# Hafnium-doped crystals, calculated substitution energy, density of states near the Fermi level, distance to the site's neighbours and change in volume per atom

This memo covers 6 hafnium-doped crystals. Their substitution energy, density of states near the Fermi level, distance to the site's neighbours and change in volume per atom were calculated with the unnamed code using PBEsol, and the results are tabulated below.

```
crystal   crystal structure                      defect  substitution energy (eV)  DOS within 0.4 eV of the Fermi level (states/eV per atom)  mean distance to neighbours (Å)  change in volume (%)
Ti3Au                 Pm-3n  Hf-doped, cell of 32 atoms                      0.24                                                        1.1                             2.97                 1.007
Ti3VSi4                Pmmm  Hf-doped, cell of 32 atoms                      0.39                                                        0.6                             2.79                 1.345
MoP                 WC type  Hf-doped, cell of 36 atoms                     -0.61                                                        0.4                             2.50                 1.158
Ti3AlC2            P6_3/mmc  Hf-doped, cell of 48 atoms                      0.27                                                        0.3                             2.16                 0.896
Zr2Ta5C7               C2/m  Hf-doped, cell of 28 atoms                     -0.81                                                        0.3                             2.28                 0.767
TaNbN2                P-6m2  Hf-doped, cell of 36 atoms                     -1.03                                                        0.2                             2.23                 0.436
```

Of the crystals listed, Hf-doped Ti3VSi4 has the highest substitution energy (0.39 eV) and Hf-doped TaNbN2 the lowest (-1.03 eV). A higher substitution energy tends to go with a larger change in volume per atom, although not in every case. Hf-doped Ti3AlC2 and Hf-doped MoP are an exception: the substitution energy of Hf-doped Ti3AlC2 is higher (0.27 eV against -0.61 eV), but its change in volume per atom of 0.896 % is smaller than that of Hf-doped MoP (1.158 %). Splitting the table, the 3 crystals that contain titanium give a mean substitution energy of 0.30 eV and the others -0.82 eV.

All defects are taken as neutral. Energies refer to exchange of atoms with the pure elements.